Runs in CP2K with rev-vdW-DF2 gave the work function and density of states near the Fermi level of the 7 films that contain niobium listed in the table. Structures used here came from an earlier relaxation with r2SCAN.

| crystal | crystal structure | film | work function (eV) | DOS within 0.2 eV of the Fermi level (states/eV per atom) |
|---|---|---|---|---|
| HfTaNbC3(010) | Imm2 | 9.0 Å | 3.71 | 0.239 |
| HfTiNbC3(110) | I4mm | 8.9 Å | 4.25 | 0.239 |
| Ta5NbN6(10-10) | P-62m | 9.0 Å | 4.96 | 0.358 |
| Nb2PC(11-20) | P6_3/mmc | 8.2 Å | 4.41 | 0.628 |
| TaNbCN(11-20) | P3m1 | 4.5 Å | 4.38 | 0.675 |
| Nb4Sn3(101) | I4/mmm | 7.0 Å | 3.91 | 0.718 |
| TaNbC(11-20) | P3m1 | 6.2 Å | 3.81 | 0.931 |

No clear relation between the work function and the density of states near the Fermi level was seen in this table.